### Crystals that contain silicon: estimated Vickers hardness and elastic constant C44

This file holds estimated Vickers hardness and elastic constant C44 for 15 crystals that contain silicon. The values come from PBEsol calculations run in VASP.

\begin{tabular}{lrrr}
\hline
crystal & structure & estimated Vickers hardness (GPa) & C44 (GPa) \\
\hline
Si11Sn & P3m1 & 7.56 & 42.6 \\
SiC5 & P-3m1 & 45.29 & 268.4 \\
Si3Ge & R-3m & 8.82 & 53.0 \\
Si4SnC5 & R3m & 22.75 & 121.4 \\
Si7Ge & P-4m2 & 9.15 & 72.9 \\
SiGe2 & I4\_1/amd & 8.29 & 66.6 \\
Si7Ge8Sn & P-4m2 & 7.97 & 63.2 \\
Si3Sn & P-4m2 & 7.03 & 56.2 \\
SiGe3 & P-4m2 & 8.06 & 65.2 \\
InSiCN & P3m1 & 14.91 & 73.0 \\
SiGe5N8 & I-4 & 16.23 & 158.3 \\
Si3C & P-3m1 & 9.61 & 67.2 \\
Si7Sn & R3m & 7.06 & 45.1 \\
Si7Sn & P-4m2 & 8.08 & 63.6 \\
Si2Sn & P3m1 & 6.18 & 38.1 \\
\hline
\end{tabular}

The table shows a trend. Where the elastic constant C44 is higher, the estimated Vickers hardness is mostly higher. The trend does not hold for SiGe3 and Si3Ge. Elastic constant C44: 65.2 GPa for SiGe3, 53.0 GPa for Si3Ge. Estimated Vickers hardness: 8.06 GPa for SiGe3, 8.82 GPa for Si3Ge. So SiGe3 has the higher elastic constant C44, but its estimated Vickers hardness is lower. Of the crystals listed, 4 contain carbon. On average their elastic constant C44 is 132.5 GPa. The other crystals average 65.9 GPa.